## The volume per atom, density and band gap of crystals of space group P-3m1 from calculation

We calculated the volume per atom, density and band gap of 8 crystals of space group P-3m1 with rSCAN in GPAW 26.7.0. The table collects the results. The mean atomic mass is not computed but derived from the chemical formula.

```
crystal	volume per atom (Å³)	mean atomic mass (u)	density (g/cm³)	band gap (eV)
CrMoN2	9.0	44	8.1	0.0
AlMoN2	9.1	38	6.9	0.0
Ta3Nb3C2N4	10.8	75	11.5	0.0
AlInCu2O4	11.8	42	5.9	1.1
LuYN2	13.9	73	8.7	0.4
SrAg2S2	22.3	73	5.5	1.2
SrAg2Se2	24.9	92	6.2	1.0
SrAg2Te2	29.4	112	6.3	1.3
```

In the series SrAg2S2 1.2 eV, SrAg2Se2 1.0 eV, SrAg2Te2 1.3 eV, one element moves down its group, but the band gap does not change in one direction throughout. Where the volume per atom is larger, the band gap is mostly larger as well. LuYN2 runs against this tendency: its volume per atom is larger than that of AlInCu2O4 (13.9 Å³ vs. 11.8 Å³), but its band gap is smaller (0.4 eV vs. 1.1 eV). The 4 crystals that contain nitrogen have a mean band gap of 0.1 eV, the others one of 1.1 eV.